The data set covers 12 crystals of three elements. Their mean nearest-neighbour distances are computed values, from PBE calculations run in GPAW 26.7.0. Unlike the other columns, the mean atomic mass comes straight from the composition and involves no calculation of the crystal.

| crystal | mean nearest-neighbour distance (Å) | mean atomic mass (u) |
|---|---|---|
| NbVZn6 (P4/mmm) | 2.711 | 67.02 |
| CoRuSi4 (P4/mmm) | 2.342 | 45.39 |
| CrAuS2 (R3m) | 2.380 | 78.27 |
| SiSn6O8 (P6_3mc) | 1.957 | 57.89 |
| Ge3Sn2S5 (C2/m) | 2.676 | 61.56 |
| NaLiCl2 (P4/mmm) | 2.726 | 25.21 |
| MoSiC2 (P-4m2) | 1.949 | 37.01 |
| NiAu2Sn (F-43m) | 2.832 | 142.84 |
| WMoO6 (Amm2) | 1.787 | 46.97 |
| SnC3O8 (C2/m) | 1.564 | 23.56 |
| ZrGeTe (P4/nmm) | 2.874 | 97.15 |
| CaZnH4 (Cmmm) | 1.877 | 18.25 |

Across the set, mean nearest-neighbour distance ranges from 1.564 Å for SnC3O8 to 2.874 Å for ZrGeTe. Crystals with a larger mean nearest-neighbour distance generally also have a higher mean atomic mass, although the pattern is not without exceptions. The trend does not hold for NaLiCl2 and SiSn6O8. Although NaLiCl2 has the larger mean nearest-neighbour distance of the two (2.726 Å versus 1.957 Å), its mean atomic mass of 25.21 u is lower than that of SiSn6O8 (57.89 u).